Net spin moments per atom, crystals of three elements

Listed below are 7 crystals of three elements. Their net spin moments per atom were calculated in VASP with PBE0. Geometries come from a relaxation with PBEsol. Mean atomic mass comes from the formula alone.

```
crystal             mean atomic mass (u)  net moment per atom (μB)
CaFe2O4 (I4_1/amd)                    31                       0.0
MnNiF4 (Cmmm)                         32                       0.5
MgFe2O4 (I4_1/amd)                    29                       0.0
CePO4 (P6_222)                        39                       0.2
GdYO3 (P3m1)                          59                       1.4
Nd2SeO2 (P-3m1)                       80                       1.2
Li2FeO4 (Cmcm)                        19                       0.3
```

Mean net spin moment per atom: 0.1 μB for the 3 crystals that contain iron, 0.8 μB for the rest. Where net spin moment per atom is larger, mean atomic mass is mostly higher as well. Against the trend, Li2FeO4 has a larger net spin moment per atom than CaFe2O4, 0.3 μB against 0.0 μB, while its mean atomic mass of 19 u is lower than the 31 u of CaFe2O4.